The table below lists the substitution energy and distance to the site's neighbours of 10 lead-doped crystals, which I calculated with r2SCAN in VASP.

```
crystal      crystal structure                      defect  substitution energy (eV)  mean distance to neighbours (Å)
Sc6In2O                  Fm-3m  Pb-doped, cell of 36 atoms                     0.199                             3.20
Zr2Ag                   I4/mmm  Pb-doped, cell of 27 atoms                    -0.157                             3.18
Hf2GaSb3                 P-4m2  Pb-doped, cell of 24 atoms                     1.239                             2.98
Ti3Ga                 P6_3/mmc  Pb-doped, cell of 24 atoms                     1.115                             2.91
Al5Cu                    P-3m1  Pb-doped, cell of 24 atoms                     1.906                             2.88
MgNi2Sb                Heusler  Pb-doped, cell of 32 atoms                     0.812                             2.74
TaNbMo2P4                 Amm2  Pb-doped, cell of 24 atoms                     5.106                             2.70
Ti3Co3SiGe2                P-6  Pb-doped, cell of 27 atoms                     2.215                             2.68
AlGeP                     P3m1  Pb-doped, cell of 24 atoms                     1.211                             2.61
TaB2                    P6/mmm  Pb-doped, cell of 24 atoms                     8.480                             2.58
```

On the whole, crystals with a larger distance to the site's neighbours have a lower substitution energy, though the rule is not strict. Compare Pb-doped Hf2GaSb3 and Pb-doped MgNi2Sb. The distance to the site's neighbours is 2.98 Å for Pb-doped Hf2GaSb3 and 2.74 Å for Pb-doped MgNi2Sb, the substitution energy 1.239 eV and 0.812 eV. Here the crystal with the larger distance to the site's neighbours has the higher substitution energy, contrary to the trend. Another exception I want to point out is Pb-doped Al5Cu against Pb-doped AlGeP: Pb-doped Al5Cu has the larger distance to the site's neighbours (2.88 Å versus 2.61 Å), but its substitution energy of 1.906 eV is higher than the 1.211 eV of Pb-doped AlGeP. At one end of the range in substitution energy stands Pb-doped TaB2 with 8.480 eV, at the other Pb-doped Zr2Ag with -0.157 eV. Every defect considered is neutral, and I measure its energy against the pure elements as the source and sink of atoms.